The following table gives band gap and birefringence for each of 6 crystals that contain tantalum, as calculated at the PBE level in VASP. Calculations of this kind do not show whether all of these crystals can be made, and some of them exist only on paper.

| crystal | structure | band gap (eV) | birefringence, extraordinary less ordinary index |
|---|---|---|---|
| Li2TaSbO6 | P4/m | 1.636 | 0.008 |
| NaLiTa2O6 | P4/mmm | 2.297 | 0.002 |
| Ba2Ta2O7 | Fd-3m | 1.147 | 0.000 |
| Ta2Zn2O7 | Fd-3m | 1.620 | 0.000 |
| Li2TaNbO6 | P4/mmm | 1.558 | −0.002 |
| ScTaO4 | I4_1/a | 3.751 | −0.120 |

For these crystals, knowing the birefringence says little about the band gap. Of all entries, Ba2Ta2O7 shows the smallest band gap, 1.147 eV, and ScTaO4 the largest, 3.751 eV.